**Elastic constant C13, shear modulus, elastic constant C12 and minimum optical phonon frequency across crystals of four elements**

The table lists elastic constant C13, shear modulus, elastic constant C12 and minimum optical phonon frequency for 10 crystals of four elements. All values were calculated with rev-vdW-DF2 in VASP 6.6.1.

```
crystal              C13 (GPa)  shear modulus (GPa)  C12 (GPa)  min. optical phonon at Γ (cm⁻¹)
KNaAl2Te4 (I422)          10.3                 14.0      18.62                            49.31
HfSnSe2S2 (P-3m1)         11.4                 23.4      28.58                            25.72
WMoTe2S2 (P-6m2)          12.5                 33.7      58.54                            30.30
WMoSe2S2 (P-6m2)          11.3                 39.1      47.07                            25.87
ZnSnSeS (R3m)             11.5                 12.1      24.87                            32.71
Mg2In2Te2S3 (P-3m1)       13.2                 16.7      28.76                            19.99
GaBAsN (P-6m2)             2.6                 41.1     128.34                            29.48
AlBCO (P3m1)              14.6                 65.2     120.40                           135.55
Mg2Ga2Te2S3 (P-3m1)       12.8                 21.6      30.02                            30.18
WMo3Te6Se2 (P-6m2)        11.7                 32.1      31.22                            15.63
```

At the top of the minimum optical phonon frequency range is AlBCO, with 135.55 cm⁻¹. At the bottom is WMo3Te6Se2, with 15.63 cm⁻¹. In this set, the minimum optical phonon frequency does not follow the elastic constant C13 in any clear way. The 6 crystals that contain sulfur have a mean minimum optical phonon frequency of 27.46 cm⁻¹. The others average 57.49 cm⁻¹.